Below are the ionisation energy, electron affinity and band gap of 11 films with (100) faces, each obtained from an HSE06@PBE calculation in GPAW. All structures had been relaxed with PBEsol prior to the calculations.

```
crystal       crystal structure    film  ionisation energy (eV)  electron affinity (eV)  band gap (eV)
CaCdF4(100)                C2/m   6.2 Å                   9.693                     3.2          6.523
HfO2(100)              P4_2/nmc  16.0 Å                   6.716                     1.3          5.425
PbClF(100)               P4/nmm  10.2 Å                   7.121                     2.6          4.551
MgZnO2(100)              Pmn2_1   4.9 Å                   7.129                     3.2          3.975
GeSnO4(100)                Cmmm   6.5 Å                   9.543                     6.9          2.690
In3AsP2(100)              I-4m2   8.4 Å                   5.444                     3.7          1.723
Te8Se(100)                   C2   3.7 Å                   5.339                     3.7          1.631
SnSiO4(100)              Pmn2_1   4.4 Å                   8.164                     6.8          1.390
Ga2SeS(100)              Pmn2_1   5.6 Å                   5.957                     5.0          0.984
Pb2SeS(100)              P4/nmm   6.4 Å                   4.761                     3.8          0.936
Si3GeC2(100)                 C2  14.9 Å                   5.480                     4.7          0.748
```

Range of the band gap: from 0.748 eV for Si3GeC2(100) to 6.523 eV for CaCdF4(100). Where the electron affinity is larger, the band gap is usually smaller.

GeSnO4(100) runs against this: its electron affinity is larger than that of Pb2SeS(100) (6.9 eV against 3.8 eV), yet its band gap is larger (2.690 eV against 0.936 eV). Likewise, SnSiO4(100) has a larger electron affinity than Si3GeC2(100) (6.8 eV, 4.7 eV), and still its band gap of 1.390 eV is larger than the 0.748 eV found for Si3GeC2(100). Of the listed crystals, 3 contain selenium. Their mean band gap is 1.184 eV, against 3.378 eV for the remainder.